I calculated the density and maximum zone-centre phonon frequency without LO shift of 13 crystals of two elements with PBEsol, using VASP, and the values are collected in the table below.

```
crystal    structure  density (g/cm³)  max. phonon at Γ, no LO shift (cm⁻¹)
Fe3Sb     Cu3Au type              9.0                                   253
Li2Mg    cubic Laves              1.1                                   497
LaAg2         P6/mmm              8.4                                   153
Au3Pb          Fm-3m             16.9                                    99
VMn        CsCl type              7.7                                   258
Si3Ge          P-6m2              3.2                                   492
CeO2          rutile              6.2                                   639
Cd7Si         P4/mmm              8.2                                   145
In2Te5          I4/m              6.2                                   187
ZnO         P4_2/mmc              5.7                                   615
Mg3S2            R32              2.2                                   283
NiMo3           P2/m             10.1                                   249
ZrV2     cubic Laves              6.7                                   259
```

I see a general trend: a higher density usually comes with a lower maximum zone-centre phonon frequency without LO shift. I'd point out CeO2 and Mg3S2 as a counterexample. CeO2 has a density of 6.2 g/cm³ and Mg3S2 one of 2.2 g/cm³, while their maximum zone-centre phonon frequencies without LO shift are 639 cm⁻¹ and 283 cm⁻¹, so the maximum zone-centre phonon frequency without LO shift of CeO2 is higher. The maximum zone-centre phonon frequency without LO shift ranges from 99 cm⁻¹ for Au3Pb up to 639 cm⁻¹ for CeO2.